# Point defects in crystals that contain aluminium: gap between filled and empty levels and maximum atomic spin moment

I computed gap between filled and empty levels and maximum atomic spin moment for 10 point defects in crystals that contain aluminium with r2SCAN, using VASP. The results are in the table.

```
crystal,crystal structure,defect,gap between filled and empty levels (eV),max. spin moment of an atom (μB)
AlIn3N4,P3m1,"In vacancy (site 3 of 3), cell of 31 atoms",0.434,0.6
Sr2TaAlO6,Fm-3m,"Zn-doped, cell of 40 atoms",0.000,0.2
ScAl2GaO6,R3,"Ge-doped, cell of 40 atoms",0.358,0.3
Sr2NbAlO6,Fm-3m,"Zn-doped, cell of 40 atoms",0.000,0.2
Al2Ru,Fddd,25% Mn,0.000,2.1
AlAs,wurtzite,"As vacancy, cell of 47 atoms",0.322,0.1
Al4Sb2AsP,R3m,"Al vacancy (next to 1 P and 3 Sb), cell of 31 atoms",0.000,0.3
Al2GaN3,Cm,"N vacancy (site 3 of 6), cell of 35 atoms",0.303,0.2
Al3Ga2In2Sb7,R3m,"In vacancy (site 1 of 2), cell of 41 atoms",0.000,0.2
YSc3AlN5,Cm,"Mn-doped, cell of 30 atoms",0.242,3.7
```

The maximum atomic spin moment is largest for Mn-doped YSc3AlN5, with 3.7 μB, and smallest for the As vacancy in AlAs, with 0.1 μB. Sorting by maximum atomic spin moment gives no clear order in the gap between filled and empty levels. I split the table: 3 crystals contain nitrogen, with a mean maximum atomic spin moment of 1.5 μB. The rest have a mean of 0.5 μB.